### Density and lattice parameter a across crystals of the Cu3Au type

The density and lattice parameter a below are computed values. We got them with PBE in VASP, for 13 crystals of the Cu3Au type. One column doesn't come from the calculations: the mean atomic mass. You get that from the formula.

| crystal | mean atomic mass (u) | density (g/cm³) | a (Å) |
|---|---|---|---|
| Ca3Si | 37 | 2.2 | 4.836 |
| Ca3Zr | 53 | 2.6 | 5.160 |
| BaAl3 | 55 | 3.5 | 4.677 |
| Al3Te | 52 | 4.2 | 4.370 |
| CsGe3 | 88 | 5.3 | 4.795 |
| CuAs3 | 72 | 6.7 | 4.144 |
| Mn3Ag | 68 | 7.4 | 3.944 |
| OsSb3 | 139 | 10.3 | 4.476 |
| HfO3 | 57 | 10.4 | 3.306 |
| Rh3B | 80 | 10.6 | 3.686 |
| CrRu3 | 89 | 11.0 | 3.769 |
| BaW3 | 172 | 14.1 | 4.334 |
| W3Ge | 156 | 16.4 | 3.980 |

Put the density next to the lattice parameter a. Mostly, when one goes up, the other goes down. Here's an exception. The density of W3Ge, 16.4 g/cm³, is higher than the 10.4 g/cm³ of HfO3. Even so, the lattice parameter a of W3Ge is larger: 3.980 Å, where HfO3 has 3.306 Å. Put BaW3 and Mn3Ag side by side as well. Density: 14.1 g/cm³ for BaW3, 7.4 g/cm³ for Mn3Ag. So BaW3 is the one with the higher density. Lattice parameter a: 4.334 Å for BaW3, 3.944 Å for Mn3Ag. Here the lattice parameter a of BaW3 is the larger one. The lattice parameter a runs from 3.306 Å for HfO3 up to 5.160 Å for Ca3Zr.